For 9 crystals that contain silicon, the degree of spin polarisation near the Fermi level, formation energy, net spin moment per atom and density of states near the Fermi level given below were calculated with PBEsol using VASP 6.6.1.

```
crystal,structure,degree of spin polarisation (%),formation energy (eV/atom),net moment per atom (μB),DOS within 0.2 eV of the Fermi level (states/eV per atom)
ZrVW2Si4,Pm,8.8,-0.368,0.1,0.700
CoNi2Ir3Si3,P3m1,8.3,-0.248,0.1,0.786
CoPtSi,Pm,38.9,-0.534,0.2,0.749
Co2SiGe,Pmma,55.9,-0.276,0.2,1.185
MnFeSi4,I422,5.5,-0.379,0.3,0.491
Ca2MnFeSi2,P-4m2,12.8,-0.416,0.5,0.648
MnFe2Si,Heusler,98.0,-0.419,0.8,1.003
MnGa2Si,Heusler,64.0,0.339,0.8,0.830
Nd2NiSi3,P-6m2,60.7,-0.719,1.1,1.991
```

The degree of spin polarisation near the Fermi level and the density of states near the Fermi level tend to rise together in this table. One departure from the trend concerns Ca2MnFeSi2 and CoNi2Ir3Si3. The degree of spin polarisation near the Fermi level is 12.8 % for Ca2MnFeSi2 and 8.3 % for CoNi2Ir3Si3, while the density of states near the Fermi level is 0.648 states/eV per atom and 0.786 states/eV per atom respectively, so the density of states near the Fermi level of Ca2MnFeSi2 is lower. Among the crystals listed, Nd2NiSi3 has the highest density of states near the Fermi level, at 1.991 states/eV per atom, and MnFeSi4 the lowest density of states near the Fermi level, at 0.491 states/eV per atom.